Outward shift of the neighbours, defect formation energy and maximum shift of a host atom across point defects in crystals that contain chromium

Each row holds one of 8 point defects in crystals that contain chromium, with its outward shift of the neighbours, defect formation energy and maximum shift of a host atom as calculated by r2SCAN in the unnamed plane-wave code.

```
crystal    crystal structure                                      defect  mean outward shift of neighbours (Å)  defect formation energy (eV)  max. shift of a host atom (Å)
TiCrC2                  R-3m         Ti-on-Cr antisite, cell of 28 atoms                                 0.040                         -2.20                          0.045
CrMoCN                 P-6m2                Mo vacancy, cell of 31 atoms                                 0.002                          2.69                          0.083
Nb2Cr2CN              P2_1/m  Cr vacancy (next to 1 C), cell of 23 atoms                                -0.024                          3.10                          0.091
Nb2CrWN2                P4mm  Nb vacancy (site 2 of 2), cell of 23 atoms                                 0.061                          3.47                          0.086
NaCrS2                  R-3m                 S vacancy, cell of 27 atoms                                 0.032                          3.73                          0.042
TiCrMo2B4               Amm2                Mo vacancy, cell of 23 atoms                                -0.015                          3.95                          0.088
CrB                     Cmcm          Cr-on-B antisite, cell of 24 atoms                                 0.099                          4.19                          0.145
Cr2CdS4               spinel                Cr vacancy, cell of 27 atoms                                 0.132                          5.59                          0.162
```

At 0.162 Å, the maximum shift of a host atom of the Cr vacancy in Cr2CdS4 is the largest in the table. The S vacancy in NaCrS2 sits at the other end with 0.042 Å. In most cases, a crystal whose maximum shift of a host atom is larger also has a higher defect formation energy. The tendency does not hold for the Mo vacancy in CrMoCN and the S vacancy in NaCrS2. Although the Mo vacancy in CrMoCN has a larger maximum shift of a host atom (0.083 Å, against 0.042 Å for the S vacancy in NaCrS2), its defect formation energy of 2.69 eV is lower than the 3.73 eV of the S vacancy in NaCrS2. All defects are neutral. Their energies assume that atoms are exchanged with the pure elements.